Computed density, phonon-limited resistivity at 300 K and transverse speed of sound for crystals that contain titanium

We calculated the density, phonon-limited resistivity at 300 K and transverse speed of sound of 14 crystals that contain titanium. The calculations used PBEsol and were run in the unnamed plane-wave code.

\begin{tabular}{lrrrr}
\hline
crystal & structure & density (g/cm³) & resistivity from phonons at 300 K (μΩ cm) & transverse speed of sound (km/s) \\
\hline
TiIr3 & I4/mmm & 18.3 & 20.33 & 3.21 \\
Ti3W5 & Im-3m & 14.2 & 15.93 & 2.13 \\
TiTa2NbN4 & Pmm2 & 11.2 & 25.21 & 4.42 \\
Hf2TiC2N & P3m1 & 10.9 & 14.54 & 4.24 \\
TiTaCu & P4/nmm & 10.7 & 23.09 & 2.49 \\
TiMo3N4 & P-3m1 & 8.4 & 25.68 & 5.17 \\
TiCuMo & P4/nmm & 8.1 & 12.51 & 3.26 \\
TiTaSi3Ge & C2 & 7.4 & 12.55 & 4.12 \\
Ti2GaMo & P4/mmm & 7.1 & 24.37 & 2.95 \\
Ti4InGeC2 & P-6m2 & 6.0 & 18.77 & 4.29 \\
Ti2TaSi6 & C222 & 5.9 & 12.42 & 4.90 \\
Ti2NbSi4Ge2 & C222 & 5.7 & 14.61 & 4.78 \\
TiB2 & P6/mmm & 4.6 & 6.43 & 7.66 \\
TiVSi4 & F222 & 4.5 & 14.16 & 5.46 \\
\hline
\end{tabular}

In general, a higher transverse speed of sound goes with a lower density. TiTa2NbN4 and Ti2GaMo go against this. TiTa2NbN4 has a higher transverse speed of sound (4.42 km/s against 2.95 km/s), yet its density is higher (11.2 g/cm³ against 7.1 g/cm³). TiMo3N4 and Ti4InGeC2 also break the trend. TiMo3N4 has the higher transverse speed of sound (5.17 km/s against 4.29 km/s), but its density is higher (8.4 g/cm³ against 6.0 g/cm³). Of all crystals in the table, TiIr3 has the highest density and TiVSi4 the lowest.